Volume per atom, minimum direct gap and density of crystals that contain tantalum

Listed below are the volume per atom, minimum direct gap and density of 12 crystals that contain tantalum, as calculated with vdW-DF-cx in SIESTA. The column for mean atomic mass comes straight from the formula of each crystal, not from the calculations.

| crystal | volume per atom (Å³) | mean atomic mass (u) | minimum direct gap (eV) | density (g/cm³) |
|---|---|---|---|---|
| Li2TaCo3O8 (R-3m) | 9.7 | 35.7 | 0.8 | 6.109 |
| Ca2TaAlO6 (P4/mmm) | 11.6 | 38.4 | 2.2 | 5.498 |
| NaLiTaNbO6 (R3) | 11.5 | 40.0 | 3.1 | 5.798 |
| TaVO5 (P2/m) | 12.5 | 44.6 | 1.0 | 5.905 |
| Ca2TaInO6 (P4/mmm) | 13.4 | 47.2 | 2.6 | 5.838 |
| Ca2LuTaO6 (P4/mmm) | 13.7 | 53.2 | 0.5 | 6.434 |
| LiTaS3 (R3c) | 18.7 | 56.8 | 0.8 | 5.052 |
| Cs3TaO8 (I-42m) | 18.7 | 59.0 | 3.2 | 5.238 |
| Ta2O5 (C2/c) | 11.9 | 63.1 | 3.3 | 8.826 |
| Ta2O5 (Cmmm) | 13.9 | 63.1 | 2.7 | 7.553 |
| TaSn2BiO6 (R-3) | 14.6 | 72.3 | 2.1 | 8.204 |
| TaBiO4 (Cmmm) | 14.4 | 75.7 | 1.9 | 8.730 |

As a tendency, mean atomic mass and volume per atom rise together. Entries with a higher mean atomic mass generally show a larger volume per atom. Against this tendency, Ta2O5 (C2/c) has a higher mean atomic mass than Ca2LuTaO6 (63.1 u against 53.2 u) but a smaller volume per atom (11.9 Å³ against 13.7 Å³). In the comparison of Ta2O5 (Cmmm) with LiTaS3, the tendency breaks down as well. The mean atomic mass is higher for Ta2O5 (Cmmm) (63.1 u) than for LiTaS3 (56.8 u), but the volume per atom of Ta2O5 (Cmmm), 13.9 Å³, is smaller than the 18.7 Å³ found for LiTaS3.